Values of band gap and volume per atom calculated for crystals that contain sulfur

The table lists the calculated band gap and volume per atom of 11 crystals that contain sulfur. All values were obtained with PBE in VASP. No conclusion about the synthesis of all of these crystals can be drawn from calculations of this type, and some of them have been described only on paper.

| crystal | structure | band gap (eV) | volume per atom (Å³) |
|---|---|---|---|
| SnBi2S3 | Immm | 0.00 | 25.3 |
| ZrHfW2S8 | C2/m | 0.00 | 20.5 |
| Ge4Se3S | Pmmm | 0.00 | 22.1 |
| Cd2Sn2TeSeS2 | Pmm2 | 0.00 | 25.8 |
| ZrTiS4 | P2_1/m | 0.62 | 19.2 |
| Zn2Cd3SeS4 | R3m | 0.63 | 24.4 |
| KZrCuS3 | Cmcm | 0.64 | 22.1 |
| ScAgS2 | R3m | 1.23 | 21.1 |
| Cs2S3 | Cmc2_1 | 1.38 | 36.9 |
| Sc2PbS4 | Pnma | 1.64 | 21.9 |
| Y3BePS4 | P-43m | 1.73 | 22.5 |

Of the crystals listed, Cs2S3 has the largest volume per atom (36.9 Å³) and ZrTiS4 the smallest volume per atom (19.2 Å³). For the crystals in the table, the band gap gives no clear indication of the volume per atom. When the crystals are divided according to whether they contain zirconium, the mean volume per atom is 20.6 Å³ for the 3 that do and 25.0 Å³ for those that do not.